### Results for films with (010) faces: density of states near the Fermi level and work function

Using GPAW at the PBE level, we calculated the density of states near the Fermi level and work function of 12 films with (010) faces. The results are tabulated below. Structural relaxation was carried out separately, using PBEsol, before the properties were calculated.

```json
[
  {"crystal": "TiTaW2(010)", "crystal structure": "–", "film": "9 Å, Ti at the surface", "DOS within 0.2 eV of the Fermi level (states/eV per atom)": 1.280, "work function (eV)": 4.57},
  {"crystal": "Nb2WMo(010)", "crystal structure": "Cmmm", "film": "9.1 Å", "DOS within 0.2 eV of the Fermi level (states/eV per atom)": 0.917, "work function (eV)": 4.53},
  {"crystal": "W3Mo(010)", "crystal structure": "Cmmm", "film": "8.9 Å", "DOS within 0.2 eV of the Fermi level (states/eV per atom)": 0.705, "work function (eV)": 4.75},
  {"crystal": "ZrTe(010)", "crystal structure": "Pnma", "film": "9.3 Å", "DOS within 0.2 eV of the Fermi level (states/eV per atom)": 0.650, "work function (eV)": 3.64},
  {"crystal": "NiPtGe2(010)", "crystal structure": "P2_1/m", "film": "5.4 Å", "DOS within 0.2 eV of the Fermi level (states/eV per atom)": 0.539, "work function (eV)": 4.62},
  {"crystal": "InPt4Sb(010)", "crystal structure": "C2/m", "film": "4.0 Å", "DOS within 0.2 eV of the Fermi level (states/eV per atom)": 0.526, "work function (eV)": 4.80},
  {"crystal": "AuSe(010)", "crystal structure": "C2/m", "film": "7.5 Å", "DOS within 0.2 eV of the Fermi level (states/eV per atom)": 0.489, "work function (eV)": 4.77},
  {"crystal": "Mo2Si3Ge(010)", "crystal structure": "Amm2", "film": "9.1 Å", "DOS within 0.2 eV of the Fermi level (states/eV per atom)": 0.470, "work function (eV)": 4.19},
  {"crystal": "NiGe(010)", "crystal structure": "Pnma", "film": "6.9 Å", "DOS within 0.2 eV of the Fermi level (states/eV per atom)": 0.465, "work function (eV)": 4.57},
  {"crystal": "WMoSi4(010)", "crystal structure": "Cmmm", "film": "11.7 Å", "DOS within 0.2 eV of the Fermi level (states/eV per atom)": 0.420, "work function (eV)": 4.45},
  {"crystal": "NiSi(010)", "crystal structure": "Pmmn", "film": "11.4 Å", "DOS within 0.2 eV of the Fermi level (states/eV per atom)": 0.351, "work function (eV)": 4.89},
  {"crystal": "Ta2S2O3(010)", "crystal structure": "–", "film": "13 Å, S at the surface", "DOS within 0.2 eV of the Fermi level (states/eV per atom)": 0.276, "work function (eV)": 4.26}
]
```

Sorting by density of states near the Fermi level does not bring the work function into any recognisable order. In terms of density of states near the Fermi level, the extremes are TiTaW2(010) (1.280 states/eV per atom) and Ta2S2O3(010) (0.276 states/eV per atom).